# Sheets that contain tin: electron affinity, band gap and ionisation energy

The following table contains the electron affinity, band gap and ionisation energy of 8 sheets that contain tin. None of the values are measured. They were obtained from calculations with HSE03 in VASP 6.6.1. All structures had first been relaxed using PBEsol, and these calculations start from the relaxed geometries.

```
crystal	electron affinity (eV)	band gap (eV)	ionisation energy (eV)
CrSnTe3	4.317	0.7	5.0
NiSnBr4	4.231	1.8	6.1
GeSnSe3S	5.519	0.7	6.3
PtSnS4	4.642	2.0	6.6
Sn3Se4S2	5.053	1.6	6.6
Sn3Se2S2O2	4.446	2.3	6.7
ZrPtSn2S8	5.224	1.7	6.9
ZrSnS4	6.102	0.9	7.0
```

In general, the electron affinity is larger where the ionisation energy is higher, with some exceptions. Not every pair follows this rule. With 6.7 eV against 6.3 eV, Sn3Se2S2O2 has a higher ionisation energy than GeSnSe3S, but its electron affinity is smaller: 4.446 eV compared with 5.519 eV. The electron affinity ranges from 4.231 eV for NiSnBr4 to 6.102 eV for ZrSnS4.